This table covers 13 crystals of space group P-4m2 that contain oxygen. It gives their band gaps, calculated with WC. The program was FLEUR MaX-R8.1. Structures: relaxed first with PBE, a separate method. The mass column needs no calculation. The formula fixes it.

```
crystal    mean atomic mass (u)  band gap (eV)
HfVO4                      48.9           0.00
ZrHf2NbO8                  55.8           0.00
ZrHfNb2O8                  48.6           0.00
ZnCdO2                     52.4           0.00
HfNbO4                     55.9           0.00
ZrGeO4                     38.0           0.90
HfGeO4                     52.5           0.92
LuNbO4                     55.3           1.39
YNbO4                      41.0           1.66
ZrSiO4                     30.6           2.10
NbAlO4                     30.6           2.18
HfTiO4                     48.4           2.34
ZrTiO4                     33.8           2.36
```

The band gap is almost equal for HfTiO4 (2.34 eV) and ZrTiO4 (2.36 eV). The mean atomic mass is not: 48.4 u against 33.8 u. There is a negative tendency. Where the band gap is larger, the mean atomic mass is mostly lower.

Not every pair fits. For LuNbO4 the band gap is 1.39 eV and the mean atomic mass is 55.3 u. For ZrHfNb2O8 they are 0.00 eV and 48.6 u. The mean atomic mass of LuNbO4 is higher, although its band gap is larger. Of the crystals listed, 6 contain hafnium. Mean band gap: 0.54 eV. Mean for the remainder: 1.51 eV.

Expect the WC band gaps to be smaller than measured values.